Crystals that contain sulfur and their computed volume per atom, density and bulk modulus

For 11 crystals that contain sulfur I ran MACE-MPA-0 calculations in MACE. The table shows the resulting volume per atom, density and bulk modulus. The mean atomic mass isn't a calculated result. It follows directly from the formula.

<table>
<tr><th>crystal</th><th>volume per atom (Å³)</th><th>density (g/cm³)</th><th>mean atomic mass (u)</th><th>bulk modulus (GPa)</th></tr>
<tr><td>Zn3Be3Te2Se3S (P31m)</td><td>21.8</td><td>4.74</td><td>62.28</td><td>61</td></tr>
<tr><td>Zn2HgSe2S (Imm2)</td><td>24.7</td><td>5.84</td><td>86.89</td><td>54</td></tr>
<tr><td>Mg5HgTeSe4S (Cm)</td><td>28.3</td><td>3.90</td><td>66.47</td><td>43</td></tr>
<tr><td>Hf2Si2SeS (P4mm)</td><td>17.3</td><td>8.37</td><td>87.36</td><td>131</td></tr>
<tr><td>SiGeS2O2 (Cmmm)</td><td>13.5</td><td>4.03</td><td>32.81</td><td>92</td></tr>
<tr><td>Cd3Hg3SeS5 (P3m1)</td><td>27.3</td><td>5.96</td><td>98.19</td><td>48</td></tr>
<tr><td>Zn2HgS3 (P3m1)</td><td>22.3</td><td>5.30</td><td>71.25</td><td>60</td></tr>
<tr><td>Ta3Se2S2 (Cm)</td><td>18.5</td><td>9.81</td><td>109.27</td><td>110</td></tr>
<tr><td>NiCuSe2S2 (P2/m)</td><td>17.6</td><td>5.42</td><td>57.38</td><td>74</td></tr>
<tr><td>SiGeS2O2 (C2)</td><td>19.3</td><td>2.82</td><td>32.81</td><td>36</td></tr>
<tr><td>SrWS4 (I4_1/a)</td><td>26.4</td><td>4.20</td><td>66.62</td><td>40</td></tr>
</table>

The bulk modulus ranges from 36 GPa for SiGeS2O2 (C2) up to 131 GPa for Hf2Si2SeS. The bulk modulus and the volume per atom run against each other fairly well: a higher bulk modulus mostly means a smaller volume per atom, with some exceptions. It doesn't hold for every pair. For Zn2HgSe2S I get a bulk modulus of 54 GPa and a volume per atom of 24.7 Å³, for SiGeS2O2 (C2) a bulk modulus of 36 GPa and a volume per atom of 19.3 Å³, so Zn2HgSe2S has the higher bulk modulus but its volume per atom is larger. These results don't settle whether each crystal can be made, and some of them are purely hypothetical.